### Point defects in crystals that contain oxygen: change in volume per atom, maximum gap near the Fermi level and maximum atomic spin moment

For 10 point defects in crystals that contain oxygen, we calculated the change in volume per atom, maximum gap near the Fermi level and maximum atomic spin moment. The calculations used PBE and were carried out in the unnamed plane-wave code.

```
crystal      crystal structure                                                              defect  change in volume (%)  max. gap near the Fermi level (eV)  max. spin moment of an atom (μB)
BaZrO3                  I4/mcm                                          La-doped, cell of 30 atoms                 4.079                               3.191                              0.18
TaNbAl2N4O2                 P1                                                               25% C                 3.921                               1.217                              0.40
Si2GeO6                     C2                                                              25% Ga                 3.786                               4.024                              0.18
Sr2VGaO6                 Fm-3m                                           F-doped, cell of 40 atoms                 0.749                               1.422                              0.24
KSbO3                      R-3                                          Sn-doped, cell of 40 atoms                 0.708                               2.512                              0.12
NbAlO4                    C2/m                                           N-doped, cell of 48 atoms                 0.378                               2.137                              0.54
TiO2                      Pnnm  N-doped, −1.5% biaxial strain in the (100) plane, cell of 48 atoms                 0.356                               1.093                              0.55
Ca2NbBiO6                 Amm2                                           W-doped, cell of 40 atoms                -0.089                               2.307                              0.23
La2Ti2O7                 Fd-3m                                          Ce-doped, cell of 44 atoms                -0.343                               2.773                              0.77
Ti2CoNiO6                   R3                                          Al-doped, cell of 40 atoms                -1.013                               0.483                              2.31
```

- As a rule, the maximum atomic spin moment is smaller where the change in volume per atom is larger.
- The tendency does not hold for TaNbAl2N4O2 with 25% C and Sn-doped KSbO3. Of the two, TaNbAl2N4O2 with 25% C has the larger change in volume per atom, at 3.921 % compared with 0.708 %. But its maximum atomic spin moment of 0.40 μB is larger than the 0.12 μB of Sn-doped KSbO3.
- At the top of the change in volume per atom scale sits La-doped BaZrO3, with 4.079 %. At the bottom sits Al-doped Ti2CoNiO6, with -1.013 %.
- Crystals that contain titanium number 3 here. They have a mean change in volume per atom of -0.333 %, while the others have one of 1.933 %.